# Longitudinal speed of sound, maximum zone-centre phonon frequency without LO shift and elastic constant C13 computed for a set of crystals that contain tellurium

For this entry we calculated the longitudinal speed of sound, maximum zone-centre phonon frequency without LO shift and elastic constant C13 of 14 crystals that contain tellurium, using PET-OMat-S as implemented in UPET.

| crystal | structure | longitudinal speed of sound (km/s) | max. phonon at Γ, no LO shift (cm⁻¹) | C13 (GPa) |
|---|---|---|---|---|
| HgCdTe2 | P3m1 | 2.76 | 130 | 17.8 |
| Ag4TeSe5 | I4/m | 3.48 | 151 | 41.8 |
| Mg2Cu4Te3S3 | P3m1 | 3.84 | 363 | 43.4 |
| Mg5TeS4 | I-4m2 | 5.37 | 379 | 41.4 |
| Al4Te3 | R-3m | 4.08 | 277 | 34.0 |
| Zn2TeSe | P3m1 | 3.82 | 196 | 24.2 |
| Zn2Hg2TeS3 | P3m1 | 3.37 | 290 | 39.8 |
| InBiTe2 | R-3m | 2.51 | 100 | 19.9 |
| CdCuAgSiTe4 | I-4 | 3.40 | 332 | 35.4 |
| GaSnTe2 | P4/mmm | 3.28 | 82 | 25.1 |
| Li2CdGeTe4 | I-42m | 3.01 | 325 | 19.4 |
| Mg5Hg2TeS6 | R3m | 4.30 | 363 | 32.2 |
| Hg5TeSe2S2 | I-4m2 | 2.86 | 224 | 37.1 |
| ZnCd2Hg3Te6 | P3m1 | 2.86 | 168 | 20.1 |

Of all the entries, Mg5TeS4 has the highest longitudinal speed of sound, at 5.37 km/s, and InBiTe2 has the lowest, at 2.51 km/s. Crystals with a higher maximum zone-centre phonon frequency without LO shift tend to have a higher longitudinal speed of sound as well, though this is a tendency and not a strict rule. Take Li2CdGeTe4 (maximum zone-centre phonon frequency without LO shift 325 cm⁻¹, longitudinal speed of sound 3.01 km/s) and Ag4TeSe5 (maximum zone-centre phonon frequency without LO shift 151 cm⁻¹, longitudinal speed of sound 3.48 km/s). The first has the higher maximum zone-centre phonon frequency without LO shift, but its longitudinal speed of sound is lower, which goes against the trend. Zn2Hg2TeS3 and Zn2TeSe are another exception: Zn2Hg2TeS3 has the higher maximum zone-centre phonon frequency without LO shift (290 cm⁻¹ against 196 cm⁻¹), yet its longitudinal speed of sound is lower (3.37 km/s against 3.82 km/s).